Maximum atomic spin moment and Fermi velocity of crystals of the WC type

None of the values below were measured. The maximum atomic spin moment and Fermi velocity of these 7 crystals of the WC type were calculated with PBE in GPAW. Before these calculations, the crystal structures had been relaxed with PBEsol.

| crystal | max. spin moment of an atom (μB) | mean Fermi velocity (×10⁵ m/s) |
|---|---|---|
| FePd | 2.816 | 3.5 |
| FePt | 2.813 | 4.1 |
| FeCu | 2.263 | 3.8 |
| CoRh | 1.859 | 3.4 |
| CoAg | 1.772 | 3.3 |
| HfV | 0.959 | 2.4 |
| VC | 0.388 | 2.5 |

As a rule, maximum atomic spin moment and Fermi velocity rise together in this table. Not every pair fits. With a maximum atomic spin moment of 2.816 μB, FePd is ahead of FePt at 2.813 μB, but its Fermi velocity of 3.5 ×10⁵ m/s is lower than the 4.1 ×10⁵ m/s of FePt.

Split the table in two. The 3 crystals that contain iron average 3.8 ×10⁵ m/s in Fermi velocity, the remainder 2.9 ×10⁵ m/s. Looking at Fermi velocity alone, FePt leads with 4.1 ×10⁵ m/s, and HfV trails with 2.4 ×10⁵ m/s.